Here we have 16 films with (001) faces. Their surface energy and ionisation energy were computed with LDA, using GPAW 26.7.0.

\begin{tabular}{lrrrr}
\hline
crystal & crystal structure & film & surface energy (J/m²) & ionisation energy (eV) \\
\hline
Na4Br2O(001) & I4/mmm & 21.8 Å & 0.2 & 4.494 \\
PdPtSe2S2(001) & P2\_1/c & 5.6 Å & 0.5 & 5.361 \\
NaF(001) & rock salt & 4.5 Å & 0.4 & 7.159 \\
SiO2(001) & P4\_32\_12 & 12.0 Å & 2.2 & 8.155 \\
SrS(001) & rock salt & 8.9 Å & 0.5 & 4.720 \\
LiBr(001) & rock salt & 8.1 Å & 0.2 & 6.701 \\
HfO2(001) & rutile & 4.8 Å & 2.7 & 4.974 \\
HfWO4(001) & P2\_1/c & 10.2 Å & 1.1 & 4.212 \\
BaCO3(001) & Pnma & 17.8 Å & 0.7 & 4.419 \\
YN(001) & rock salt & 7.2 Å & 1.3 & 3.431 \\
CdS(001) & rock salt & 10.8 Å & 0.5 & 5.316 \\
PbS(001) & rock salt & 17.5 Å & 0.3 & 4.576 \\
MgO(001) & rock salt & 12.5 Å & 1.2 & 5.518 \\
TiO2(001) & I4\_1/amd & 7.1 Å & 1.4 & 6.527 \\
Al2O3(001) & C2/m & 16.3 Å & 1.9 & 6.892 \\
LiBeAs(001) & P4/nmm & 18.2 Å & 0.4 & 3.368 \\
\hline
\end{tabular}

Taking the 8 crystals that contain oxygen on their own gives a mean surface energy of 1.4 J/m², against 0.5 J/m² for the others. There is no obvious pattern linking the ionisation energy to the surface energy in these results.